Here are 10 crystals that contain titanium. The columns show maximum atomic spin moments. These are calculated values. The method is RPBE, and the program is VASP. These calculations used fixed structures. They had been relaxed earlier with PBE. The mean atomic mass is not a calculated result. It follows from the formula.

| crystal | max. spin moment of an atom (μB) | mean atomic mass (u) |
|---|---|---|
| Y2TiNiO6 (P2_1/c) | 1.539 | 38.04 |
| TiRuO4 (Cmmm) | 1.075 | 35.49 |
| Ti3InO6 (R3) | 0.954 | 35.44 |
| YTiO3 (Pnma) | 0.842 | 36.95 |
| TiPd6Si3Ge3 (P3m1) | 0.742 | 76.04 |
| TiInO3 (R3c) | 0.606 | 42.14 |
| TiIn3O6 (R3) | 0.384 | 48.83 |
| TiTa8AlC6 (P-6m2) | 0.345 | 99.66 |
| Ba2TiTaO6 (P4/mmm) | 0.308 | 59.95 |
| TiCo6Si3Ge3 (P3m1) | 0.271 | 54.12 |

The mean atomic mass tends to go against the maximum atomic spin moment. Crystals whose maximum atomic spin moment is larger mostly have a mean atomic mass that is lower. An exception is Y2TiNiO6 compared with Ti3InO6. Its maximum atomic spin moment is larger: 1.539 μB versus 0.954 μB. Its mean atomic mass is higher: 38.04 u versus 35.44 u. A further exception follows. For TiPd6Si3Ge3, the maximum atomic spin moment is 0.742 μB. For TiIn3O6, it is 0.384 μB. So TiPd6Si3Ge3 has the larger maximum atomic spin moment. But the mean atomic mass of TiPd6Si3Ge3 is higher, at 76.04 u against 48.83 u for TiIn3O6. The mean maximum atomic spin moment is 0.815 μB for the 7 crystals that contain oxygen. It is 0.453 μB for the remaining ones. Among these crystals, Y2TiNiO6 has the largest maximum atomic spin moment. TiCo6Si3Ge3 has the smallest one.